The table holds 12 crystals that contain boron with their shear modulus, formation energy and minimum optical phonon frequency, all calculated with PET-OMAD-S using UPET 0.3.1.

```
crystal      structure  shear modulus (GPa)  formation energy (eV/atom)  min. optical phonon at Γ (cm⁻¹)
Ta4B3              R3m                   72                       -0.51                            74.93
Mg3B5C            Amm2                  138                       -0.13                           214.16
Li3Zr2Ir3B         R3m                   48                       -0.41                            78.31
AlB4Sb5           Imm2                   55                        0.35                            69.93
Al5B2Sb2As5        R3m                   41                       -0.16                            35.61
GaB2N3            Imm2                  224                       -0.91                           283.50
VB2             P6/mmm                  234                       -0.80                           459.80
MoB           I4_1/amd                  175                       -0.56                           152.29
NbB2            P6/mmm                  184                       -0.78                           402.51
HfTiB2            R-3m                   78                       -0.36                           219.48
In4B2Sb3P3        P3m1                   28                        0.12                            23.51
Al2B6AsP7         P3m1                   74                       -0.22                            55.42
```

The minimum optical phonon frequency and the shear modulus tend to rise together in this table, although a few rows break the pattern. Li3Zr2Ir3B and Al2B6AsP7 do not fit the trend: minimum optical phonon frequency 78.31 cm⁻¹ against 55.42 cm⁻¹, yet shear modulus 48 GPa against 74 GPa, so the shear modulus of Li3Zr2Ir3B is lower. I split the table: the 3 crystals that contain antimony average 41 GPa in shear modulus, the remaining ones 136 GPa.